I ran PBEsol calculations in the unnamed code for 7 chlorine-doped crystals that contain oxygen, and the table collects their distance to the site's neighbours, maximum atomic spin moment and gap between filled and empty levels.

| crystal | crystal structure | defect | mean distance to neighbours (Å) | max. spin moment of an atom (μB) | gap between filled and empty levels (eV) |
|---|---|---|---|---|---|
| TiO2 | Pbcn | Cl-doped, cell of 24 atoms | 2.349 | 0.18 | 0.0 |
| Li7BiO6 | R3 | Cl-doped, cell of 28 atoms | 2.408 | 0.15 | 0.0 |
| CaTiGeO5 | C2/c | Cl-doped, cell of 32 atoms | 2.184 | 0.21 | 0.0 |
| GeNi2O4 | spinel | Cl-doped, cell of 56 atoms | 2.261 | 1.56 | 0.0 |
| Ba3SrTa2O9 | P6_3/m | Cl-doped, cell of 30 atoms | 3.020 | 0.16 | 0.2 |
| Ca2GeO4 | P2_1/c | Cl-doped, cell of 28 atoms | 2.630 | 0.13 | 0.4 |
| BaLa2PdO5 | P4/mbm | Cl-doped, cell of 36 atoms | 2.292 | 0.55 | 0.5 |

As a rule, the larger the maximum atomic spin moment, the smaller the distance to the site's neighbours, although the trend is not strict. Cl-doped GeNi2O4 does not fit the trend. Compared with Cl-doped CaTiGeO5, its maximum atomic spin moment is larger (1.56 μB against 0.21 μB), while its distance to the site's neighbours is larger (2.261 Å against 2.184 Å). The largest maximum atomic spin moment in the table belongs to Cl-doped GeNi2O4 (1.56 μB), the smallest to Cl-doped Ca2GeO4 (0.13 μB).